Calculated volume per atom and density of crystals that contain magnesium

The table lists the volume per atom and density of 9 crystals that contain magnesium, calculated with MACE-MPA-0 in MACE. The mean atomic mass is not a calculated result. It follows from the chemical formula.

```
crystal      structure  mean atomic mass (u)  volume per atom (Å³)  density (g/cm³)
MgHfFe2Pt2        Imm2                117.44                  15.7             12.4
MgZn2CdTe4        Pmm2                 97.23                  32.7              4.9
Mg4ZnSe5          I4/m                 55.75                  20.5              4.5
Mg3Sn2As2O2     I4/mmm                 54.69                  18.2              5.0
Mg2Cd             Cmcm                 53.67                  22.0              4.1
Mg2ZnCdS4         P4mm                 44.33                  18.4              4.0
SrMg2P2          P-3m1                 39.64                  23.0              2.9
MgCo2O4           Pmmn                 29.45                  10.0              4.9
MgC2            I4/mmm                 16.11                  12.2              2.2
```

MgHfFe2Pt2 has the highest density in the table, 12.4 g/cm³, and MgC2 the lowest, 2.2 g/cm³. As a rule, the density is higher for the crystals whose mean atomic mass is higher. One exception is Mg2Cd against MgCo2O4: Mg2Cd has the higher mean atomic mass (53.67 u against 29.45 u), yet its density is lower (4.1 g/cm³ against 4.9 g/cm³). Although the atoms of Mg2Cd are heavier than those of MgCo2O4, Mg2Cd has the lower density. Its volume per atom is 22.0 Å³, against 10.0 Å³ for MgCo2O4. Since density is mean atomic mass divided by volume per atom, this volume difference accounts for the result. Caveat: these results do not establish that every crystal here can be made. Some exist only on paper.